### Band gap, electron affinity and ionisation energy of films with (100) faces

The band gap, electron affinity and ionisation energy shown here were obtained from HISS calculations in the unnamed plane-wave code for 8 films with (100) faces. The atomic positions and cell shapes came from an earlier relaxation with r2SCAN.

```json
[
  {"crystal": "BaSrCa2Sb2O(100)", "crystal structure": "I4mm", "film": "4.8 Å", "band gap (eV)": 1.185, "electron affinity (eV)": 1.49, "ionisation energy (eV)": 2.68},
  {"crystal": "Ag2S3(100)", "crystal structure": "Fdd2", "film": "12.0 Å", "band gap (eV)": 2.362, "electron affinity (eV)": 4.08, "ionisation energy (eV)": 6.44},
  {"crystal": "RhP2(100)", "crystal structure": "P2_1/c", "film": "15.8 Å", "band gap (eV)": 0.441, "electron affinity (eV)": 5.33, "ionisation energy (eV)": 5.77},
  {"crystal": "CaPdBN(100)", "crystal structure": "P4/nmm", "film": "9.3 Å", "band gap (eV)": 0.336, "electron affinity (eV)": 2.80, "ionisation energy (eV)": 3.14},
  {"crystal": "V2O5(100)", "crystal structure": "Pmmn", "film": "7.1 Å", "band gap (eV)": 4.178, "electron affinity (eV)": 5.33, "ionisation energy (eV)": 9.51},
  {"crystal": "Mg4NiO5(100)", "crystal structure": "C2/m", "film": "12.8 Å", "band gap (eV)": 0.985, "electron affinity (eV)": 3.47, "ionisation energy (eV)": 4.45},
  {"crystal": "FeAsSe(100)", "crystal structure": "P2_1/c", "film": "10.7 Å", "band gap (eV)": 1.384, "electron affinity (eV)": 4.27, "ionisation energy (eV)": 5.65},
  {"crystal": "MgNb2S4(100)", "crystal structure": "Pnnm", "film": "5.7 Å", "band gap (eV)": 0.796, "electron affinity (eV)": 3.70, "ionisation energy (eV)": 4.49}
]
```

The ionisation energy ranged from 2.68 eV for BaSrCa2Sb2O(100) to 9.51 eV for V2O5(100). Crystals with a larger electron affinity tended to have a higher ionisation energy as well. An exception to this was RhP2(100): its electron affinity (5.33 eV) was larger than that of Ag2S3(100) (4.08 eV), but its ionisation energy (5.77 eV) was lower than that of Ag2S3(100) (6.44 eV).